## Calculated density of states near the Fermi level and formation energy for crystals of two elements

The table below lists the density of states near the Fermi level and formation energy of 11 crystals of two elements, all calculated with optB86b-vdW in VASP 6.6.1.

```
crystal  structure  DOS within 0.2 eV of the Fermi level (states/eV per atom)  formation energy (eV/atom)
NbN        WC type                                                        0.1                      -1.292
Ge7Pb         P3m1                                                        0.1                       0.122
NbN       wurtzite                                                        0.3                      -0.836
ZrN      rock salt                                                        0.3                      -1.991
Al2Cu       I4/mcm                                                        0.3                      -0.163
ZrTe          Pnma                                                        0.4                      -0.917
Al7Cd       P4/mmm                                                        0.4                       0.066
Nb3W5        Im-3m                                                        0.5                      -0.067
TcO2      P4_2/mnm                                                        0.6                      -1.624
Pt3Mo       I4/mmm                                                        0.8                      -0.285
TiCo          R-3m                                                        1.0                      -0.114
```

In this table the formation energy and the density of states near the Fermi level are not related in any clear way. Taking only the 3 crystals that contain nitrogen, we get a mean formation energy of -1.373 eV/atom. The other crystals give -0.373 eV/atom. Ge7Pb has the highest formation energy here, 0.122 eV/atom, while ZrN has the lowest formation energy, -1.991 eV/atom.